Results for crystals of space group Pm: density and Debye temperature

Here are 9 crystals of space group Pm with their density and Debye temperature, calculated with PET-MAD-S 1.6 using UPET.

| crystal | density (g/cm³) | elastic Debye temperature (K) |
|---|---|---|
| Al2Ga3In2BP8 | 3.831 | 430 |
| Al5InAs5P | 3.883 | 360 |
| Mg2Cd2TeS3 | 3.917 | 231 |
| Si4GeSn3 | 4.353 | 309 |
| Al2Ga3InN6 | 5.472 | 639 |
| Ge4Te3Se | 5.788 | 216 |
| In2BSb2As | 5.831 | 240 |
| TiW3Ge8 | 10.318 | 413 |
| Hf3TaSi3Ge | 10.876 | 364 |

No clear link shows up between the density and the Debye temperature in this set. On average, the density is 7.834 g/cm³ for the 4 crystals that contain germanium and 4.587 g/cm³ for the others.